## Computed density, band gap and lattice parameter a across crystals of space group I-4

The table lists the density, band gap and lattice parameter a of 6 crystals of space group I-4. All values were calculated with MS-PBEl in VASP 6.6.1.

```
crystal  density (g/cm³)  band gap (eV)   a (Å)
HfGe5N8            6.441           1.62  6.9605
AgPbBO4            6.399           0.00  5.3012
AgSnBO4            5.192           0.81  5.1538
AgGeBO4            4.955           1.98  4.9103
YScV2O8            4.402           2.74  4.9905
AgSiBO4            4.343           2.84  4.7971
```

Of all entries, HfGe5N8 shows the highest density, 6.441 g/cm³. At the other end is AgSiBO4, with 4.343 g/cm³. In most cases, where the lattice parameter a is larger, the density is higher. The trend fails for YScV2O8 against AgGeBO4. Lattice parameter a: 4.9905 Å and 4.9103 Å. Density: 4.402 g/cm³ and 4.955 g/cm³. The density of YScV2O8 is lower despite the larger lattice parameter a. AgSiBO4 4.343 g/cm³, AgGeBO4 4.955 g/cm³, AgSnBO4 5.192 g/cm³, AgPbBO4 6.399 g/cm³. Here one element moves down its group, and the density rises each time.

Calculations of this kind do not show whether all of these crystals can be made. Some of them exist only on paper.